# Table of crystals of space group R3m with computed band gaps

For 17 crystals of space group R3m, we calculated band gaps with AM05 as implemented in Quantum ESPRESSO 7.5, and the results are collected below. Before these calculations, the crystal structures were relaxed with a different method, PBEsol. The mean atomic mass column is not a result of the calculations but follows from the formula.

\begin{tabular}{lrr}
\hline
crystal & band gap (eV) & mean atomic mass (u) \\
\hline
Sc2GaIn2N5 & 1.665 & 45.9 \\
Zr2HfNb2N5 & 0.000 & 61.7 \\
MgSiAsP & 0.000 & 39.6 \\
ScAl2GaN4 & 1.280 & 28.1 \\
Zn5Se4S & 1.310 & 67.5 \\
ZnSiN2 & 0.697 & 30.4 \\
Si5Ge2C3 & 0.000 & 32.2 \\
MgZnSe2 & 1.618 & 61.9 \\
TaMoCN & 0.000 & 75.7 \\
ScGaIn2N4 & 1.204 & 50.0 \\
Si9Ge & 0.453 & 32.5 \\
Cd5Se4S & 0.545 & 91.0 \\
AlInP2 & 1.327 & 50.9 \\
Y2ScGaN4 & 0.493 & 43.6 \\
AlGa3P4 & 1.507 & 45.0 \\
Hg5Se4S & 0.000 & 135.1 \\
AlInSbN & 0.000 & 69.4 \\
\hline
\end{tabular}

Here the band gap decreases step by step as one element moves down its group: Zn5Se4S 1.310 eV, Cd5Se4S 0.545 eV, Hg5Se4S 0.000 eV. In this table, the band gap and the mean atomic mass show no clear relation to each other. If we split the table, the 5 crystals that contain gallium average 1.230 eV in band gap, the remaining ones 0.496 eV.

With AM05, calculated band gaps usually come out below the measured ones.